None of the values below were measured. The volume per atom and density of these 6 crystals that contain gold were calculated with PBE+D3(BJ) in VASP. Of all the numbers in the table, only the mean atomic mass is fixed by the formula instead of calculated.

| crystal | structure | volume per atom (Å³) | mean atomic mass (u) | density (g/cm³) |
|---|---|---|---|---|
| AuBr | I4_1/amd | 28.0 | 138.4 | 8.2 |
| Au8TeSe4S3 | P3m1 | 24.0 | 132.2 | 9.2 |
| Au4Ge3 | R-3m | 18.5 | 143.7 | 12.9 |
| Au4Si3 | R-3m | 17.4 | 124.6 | 11.9 |
| YAuH2F2 | R3m | 15.4 | 54.3 | 5.9 |
| Au4C3 | R-3m | 14.3 | 117.7 | 13.6 |

Where the mean atomic mass is higher, the volume per atom is mostly larger too. Not every pair fits. With a mean atomic mass of 143.7 u, Au4Ge3 is ahead of AuBr at 138.4 u, but its volume per atom of 18.5 Å³ is smaller than the 28.0 Å³ of AuBr. The volume per atom climbs steadily along Au4C3 14.3 Å³, Au4Si3 17.4 Å³, Au4Ge3 18.5 Å³, where one element is swapped for the next one down its group.